Computed maximum atomic spin moment, maximum shift of a host atom and maximum gap near the Fermi level for a set of lithium interstitials

For each of the 9 lithium interstitials below, the maximum atomic spin moment, maximum shift of a host atom and maximum gap near the Fermi level were calculated with PBEsol, using the unnamed plane-wave code.

```
crystal     crystal structure                             defect  max. spin moment of an atom (μB)  max. shift of a host atom (Å)  max. gap near the Fermi level (eV)
Y2Ti2O7                 Fd-3m  Li interstitial, cell of 45 atoms                              0.15                           0.24                               2.498
La5YO9                     Cm  Li interstitial, cell of 31 atoms                              0.04                           0.24                               3.196
LiLa2FeO6                 R-3  Li interstitial, cell of 41 atoms                              2.11                           0.46                               0.749
Lu2NbVO8                  I-4  Li interstitial, cell of 25 atoms                              0.37                           0.17                               2.751
Ti2SnO6                    C2  Li interstitial, cell of 37 atoms                              0.10                           0.52                               2.799
MnZnAl4Te8                 C2  Li interstitial, cell of 29 atoms                              3.85                           0.27                               0.417
CaCO3                    R-3c  Li interstitial, cell of 41 atoms                              0.19                           0.34                               2.756
Ti2AlCuO6                  R3  Li interstitial, cell of 41 atoms                              0.16                           0.38                               0.873
HfVO4                    P2_1  Li interstitial, cell of 25 atoms                              1.00                           0.09                               1.462
```

The maximum atomic spin moment and the maximum shift of a host atom do not appear to be related in any consistent way here. Crystals that contain titanium, of which there are 3, have a mean maximum shift of a host atom of 0.38 Å. The rest average 0.26 Å.